Listed below are 13 crystals that contain silver together with their volume per atom, bulk modulus, density and formation energy. These values were obtained from calculations with PBEsol performed in the unnamed code.

| crystal | volume per atom (Å³) | bulk modulus (GPa) | density (g/cm³) | formation energy (eV/atom) |
|---|---|---|---|---|
| Ta2Ag (CdI2 type) | 17.53 | 178 | 14.84 | 0.37 |
| TiTaAg2 (P-6m2) | 16.77 | 145 | 11.00 | 0.21 |
| AgAuPdSn2 (P3m1) | 20.10 | 103 | 10.72 | -0.18 |
| Ni2AgSn (Heusler) | 14.10 | 159 | 10.12 | -0.09 |
| TiAlAg2 (Cmcm) | 16.21 | 124 | 7.44 | -0.11 |
| GaAgO2 (R-3m) | 11.91 | 156 | 7.31 | -1.30 |
| Ca3Ag3Sb2P (P-6) | 22.16 | 66 | 5.98 | -0.75 |
| CdAg2SiTe4 (I-42m) | 30.52 | 48 | 5.89 | -0.12 |
| CdAg2GeSe4 (I-42m) | 25.70 | 56 | 5.79 | -0.26 |
| LiIn2AgTe4 (I-4) | 32.65 | 33 | 5.43 | -0.40 |
| AlCd2AgSe4 (I-42m) | 26.04 | 56 | 5.38 | -0.57 |
| MgCuAgSiSe4 (I-4) | 22.98 | 62 | 4.87 | -0.49 |
| CdCuAgSiS4 (I-4) | 20.00 | 77 | 4.57 | -0.51 |

- Among these crystals, LiIn2AgTe4 had the lowest bulk modulus (33 GPa) and Ta2Ag the highest (178 GPa).
- On the whole, the bulk modulus decreased as the volume per atom increased, so that crystals with a larger volume per atom mostly had a lower bulk modulus.
- This did not hold for Ta2Ag and TiAlAg2. The volume per atom of Ta2Ag, 17.53 Å³, exceeded that of TiAlAg2, 16.21 Å³, but the bulk modulus of Ta2Ag was higher, at 178 GPa against 124 GPa.
- For the rest of the table the mean bulk modulus was 114 GPa, whereas for the 4 crystals that contain cadmium it was 59 GPa.

These results did not settle which of the crystals could actually be made. Some of them were purely hypothetical.